**Crystals of space group Cmmm: calculated minimum optical phonon frequency, mean nearest-neighbour distance, density and maximum zone-centre phonon frequency without LO shift**

The table below summarises the minimum optical phonon frequency, mean nearest-neighbour distance, density and maximum zone-centre phonon frequency without LO shift of 21 crystals of space group Cmmm. All values were obtained from PET-OMAD-S calculations performed in UPET 0.3.1.

| crystal | min. optical phonon at Γ (cm⁻¹) | mean nearest-neighbour distance (Å) | density (g/cm³) | max. phonon at Γ, no LO shift (cm⁻¹) |
|---|---|---|---|---|
| CrWO6 | -597.69 | 1.8183 | 5.01 | 992.96 |
| Ta2MoO8 | -354.13 | 1.9194 | 6.43 | 936.02 |
| HfSiO4 | 141.07 | 1.8455 | 7.41 | 848.30 |
| Ta2O5 | 19.19 | 1.9351 | 7.61 | 827.65 |
| V4C3O | 214.13 | 2.0118 | 6.03 | 789.71 |
| IrWO4 | 105.66 | 1.9733 | 11.11 | 746.89 |
| RhIrO4 | 135.77 | 1.9446 | 9.56 | 742.06 |
| W2Te3O3 | -38.40 | 2.1886 | 7.20 | 718.30 |
| HfTiN | 124.23 | 2.1190 | 9.83 | 605.36 |
| HfWS4 | 51.55 | 2.4014 | 6.82 | 449.35 |
| VWSi4 | 192.44 | 2.5595 | 7.40 | 422.31 |
| VSi | 20.33 | 2.4686 | 5.21 | 419.24 |
| NbAl6W | -58.58 | 2.6689 | 5.98 | 403.64 |
| WSiGe | 136.31 | 2.6282 | 11.13 | 383.86 |
| HfTaSi2 | -51.02 | 2.6086 | 10.58 | 366.99 |
| Ti4Al3Ga | 144.64 | 2.7818 | 4.56 | 329.48 |
| TaMo3 | 96.40 | 2.7035 | 12.28 | 248.23 |
| TiMo | 175.18 | 2.6534 | 7.77 | 235.42 |
| TaWGe4 | 117.38 | 2.7168 | 11.79 | 233.99 |
| MgGa2As2 | -120.02 | 2.6473 | 5.16 | 225.84 |
| Cs2Ba2BrCl5 | -45.34 | 3.0883 | 3.10 | 225.29 |

On the whole, the data show an inverse tendency, with a lower maximum zone-centre phonon frequency without LO shift mostly found alongside a larger mean nearest-neighbour distance. One exception is Ti4Al3Ga relative to MgGa2As2. The mean nearest-neighbour distance is 2.7818 Å for Ti4Al3Ga and 2.6473 Å for MgGa2As2, but the maximum zone-centre phonon frequency without LO shift of Ti4Al3Ga, 329.48 cm⁻¹, is higher than the 225.84 cm⁻¹ of MgGa2As2. Across the table, the mean nearest-neighbour distance spans from 1.8183 Å in CrWO6 up to 3.0883 Å in Cs2Ba2BrCl5.

Imaginary phonon frequencies appear in the table as negative values. Their occurrence demonstrates that the structure is not stable in the form considered.